Crystals of space group R-3m that contain iodine compared by band gaps

For 7 crystals of space group R-3m that contain iodine we computed the band gaps at the mBJ level in VASP 6.6.1. The results are given in the following table. Before these calculations, all structures were relaxed with PBEsol. The mean atomic mass is not a calculated result. It follows directly from the formula.

| crystal | band gap (eV) | mean atomic mass (u) |
|---|---|---|
| KNaI2O8 | 4.978 | 36.99 |
| CsNaI2O8 | 4.970 | 44.81 |
| RbNaI2O8 | 4.969 | 40.85 |
| Sr2IN | 2.661 | 79.04 |
| Sr2PI | 2.244 | 83.28 |
| Ca2PI | 2.233 | 59.51 |
| Sr2AsI | 2.035 | 94.27 |

There is a tendency for a larger band gap to come with a lower mean atomic mass, with some exceptions. The trend does not hold for CsNaI2O8 and RbNaI2O8. The band gap is 4.970 eV for CsNaI2O8 and 4.969 eV for RbNaI2O8, while the mean atomic mass is 44.81 u for CsNaI2O8, which is higher than the 40.85 u of RbNaI2O8. The 3 crystals that contain oxygen have a mean band gap of 4.972 eV, compared with 2.293 eV for the others.